Crystals of two elements: longitudinal speed of sound and mean nearest-neighbour distance

This table holds calculated longitudinal speed of sound and mean nearest-neighbour distance for 7 crystals of two elements. The method is LDA, the program VASP.

```
crystal  structure  longitudinal speed of sound (km/s)  mean nearest-neighbour distance (Å)
VN       rock salt                                9.76                                 2.02
ZrN      NiAs type                                8.16                                 2.27
MnFe2    CdI2 type                                7.83                                 2.40
RuAs2         Pnnm                                6.29                                 2.42
Ag2Se         Cmcm                                2.56                                 2.52
MgTe      wurtzite                                3.74                                 2.76
BaS      rock salt                                4.39                                 3.15
```

BaS has the largest mean nearest-neighbour distance, 3.15 Å, and VN the smallest, 2.02 Å. Mean nearest-neighbour distance and longitudinal speed of sound tend to move in opposite directions, a larger mean nearest-neighbour distance mostly paired with a lower longitudinal speed of sound. Against this tendency, BaS has a larger mean nearest-neighbour distance than Ag2Se (3.15 Å against 2.52 Å) and yet a higher longitudinal speed of sound (4.39 km/s against 2.56 km/s).